### Calculated band gaps of crystals of four elements

For 10 crystals of four elements, we calculated the band gaps with PBEsol, using GPAW, and the results are collected in the table below. All structures had previously been relaxed with r2SCAN, a different method from the one used for the properties. The mean atomic mass in the table is not a calculated result, but follows directly from the chemical formula.

```
crystal      structure  band gap (eV)  mean atomic mass (u)
Zn2GeSnAs4        Aem2          0.000                 77.72
Al3In5Sb5P3         Pm          0.000                 84.80
YNbV5Sn6          Cmm2          0.000                 88.37
Bi4TeSO4          Cmmm          0.192                105.96
Mg3Zn2CdO6          Pm          1.173                 34.34
Hg6Te3SeS2        Pmmm          0.000                144.12
Zn2Al3InO8          Cm          2.118                 32.47
TiNb3Si2C6        P3m1          0.000                 37.90
NaAgGeS3          P2_1          1.360                 49.95
ZnCd2C3N6         C2/m          2.164                 34.19
```

Crystals with a higher mean atomic mass tend to have a smaller band gap. An exception is Bi4TeSO4: its mean atomic mass is higher than that of Zn2GeSnAs4 (105.96 u against 77.72 u), yet its band gap is larger (0.192 eV against 0.000 eV). The 4 crystals that contain zinc have a mean band gap of 1.364 eV, while the others average 0.259 eV. The calculations do not establish that every crystal listed here can be made, and a few of them exist only on paper.